Calculated minimum optical phonon frequency, shear modulus and volume per atom of crystals of space group P-6m2

For 10 crystals of space group P-6m2, the minimum optical phonon frequency, shear modulus and volume per atom were calculated with PET-OMat-S, using UPET. The values are collected below.

```
crystal	min. optical phonon at Γ (cm⁻¹)	shear modulus (GPa)	volume per atom (Å³)
Cr5W2N7	48	161	8.868
La2Co2I	53	25	25.662
NaYNi4Si2	57	35	16.601
Zr4AlInC2	59	78	17.953
Ni7Si4	62	59	11.486
CoAg2Sn2	76	39	19.317
Y5GaN6	77	47	16.496
Mg2ScSe3F	81	36	18.808
Co6NiAg	97	73	11.728
Nb5C2N3	98	179	11.379
```

As a tendency, the crystals with the larger volumes per atom are those with the lower shear moduli, with some exceptions. Zr4AlInC2 and Ni7Si4 go the other way. Although the volume per atom of Zr4AlInC2 is larger (17.953 Å³ versus 11.486 Å³), its shear modulus of 78 GPa is higher than the 59 GPa found for Ni7Si4.